We calculated the mean nearest-neighbour distance and density of 8 crystals that contain iron with EAM, using LAMMPS. The results are shown in the table below.

```
crystal      structure  mean nearest-neighbour distance (Å)  density (g/cm³)
Fe7Pd6Pt        P4/mmm                               2.6408            10.94
Fe2Ni3          I4/mmm                               2.5040             8.52
Fe3Co4Ni          Amm2                               2.5058             8.55
Fe3CoNi7Pd        Pmm2                               2.5025             8.95
Fe5Co3            Cmmm                               2.4545             8.27
Fe3Co2Cu7        P-4m2                               2.5395             8.58
Fe2Co3Ni2Pt       Pmmm                               2.5088            10.90
FeW               Cmmm                               2.5848            14.39
```

There is a tendency in the table: where the mean nearest-neighbour distance is larger, the density is usually higher as well. It is a tendency, not a strict law, so some crystals may not follow it. Fe3Co4Ni does not follow this pattern. Its mean nearest-neighbour distance of 2.5058 Å is larger than the 2.5025 Å of Fe3CoNi7Pd, yet its density, 8.55 g/cm³, is lower than that of Fe3CoNi7Pd (8.95 g/cm³). Of all the crystals in the table, FeW has the highest density, at 14.39 g/cm³, and Fe5Co3 has the lowest density, at 8.27 g/cm³.